All entries in the table come from r2SCAN calculations in VASP 6.6.1 and give the distance to the site's neighbours and density of states near the Fermi level of 10 gallium-doped crystals.

\begin{tabular}{lrrrr}
\hline
crystal & crystal structure & defect & mean distance to neighbours (Å) & DOS within 0.4 eV of the Fermi level (states/eV per atom) \\
\hline
Ti3Sn & P6\_3/mmc & Ga-doped, cell of 24 atoms & 2.87 & 1.048 \\
PtIr7 & Cmmm & Ga-doped, cell of 32 atoms & 2.72 & 0.955 \\
CaHg & CsCl type & Ga-doped, cell of 32 atoms & 3.22 & 0.562 \\
Ti2Pt2SiGe & Pmn2\_1 & Ga-doped, cell of 24 atoms & 2.63 & 0.474 \\
Hf5Si3 & P6\_3/mcm & Ga-doped, cell of 32 atoms & 2.90 & 0.444 \\
SrAlSi & P-6m2 & Ga-doped, cell of 24 atoms & 2.46 & 0.352 \\
TiTaAl12Mo2 & I4/mmm & Ga-doped, cell of 32 atoms & 2.79 & 0.336 \\
Ti2NbAl9 & C2/m & Ga-doped, cell of 36 atoms & 2.81 & 0.329 \\
TaSi2 & P6\_222 & Ga-doped, cell of 27 atoms & 2.86 & 0.275 \\
Zn & hcp & Ga-doped, cell of 36 atoms & 2.82 & 0.179 \\
\hline
\end{tabular}

Ga-doped Ti3Sn has the highest density of states near the Fermi level (1.048 states/eV per atom) and Ga-doped Zn the lowest density of states near the Fermi level (0.179 states/eV per atom). Compared across the table, distance to the site's neighbours and density of states near the Fermi level follow no evident pattern.